Summary of formation energy and density across crystals of space group Pm

The table below gives the formation energy and density of 10 crystals of space group Pm, all calculated with PBE in VASP.

| crystal | formation energy (eV/atom) | density (g/cm³) |
|---|---|---|
| Ta3Nb3C4N2 | -0.5186 | 10.33 |
| CsTl3Pb4Br12 | -1.1026 | 5.49 |
| Ti4Pd3PtSi8 | -0.5300 | 6.53 |
| TiNb3Ru5W | -0.2698 | 10.86 |
| ZrTi3Al3Ga | -0.4148 | 4.73 |
| Ga8As7P | -0.3533 | 4.95 |
| Pd2PtWSi4 | -0.4276 | 9.67 |
| AlNi2Cu3 | -0.0580 | 7.70 |
| Si5Ge3C4 | 0.5330 | 4.09 |
| Al3In3Co2Cu2 | -0.1456 | 6.73 |

As far as this table goes, knowing the density of a crystal tells you little about its formation energy. Si5Ge3C4 has the highest formation energy in the table, at 0.5330 eV/atom, and CsTl3Pb4Br12 the lowest, at -1.1026 eV/atom.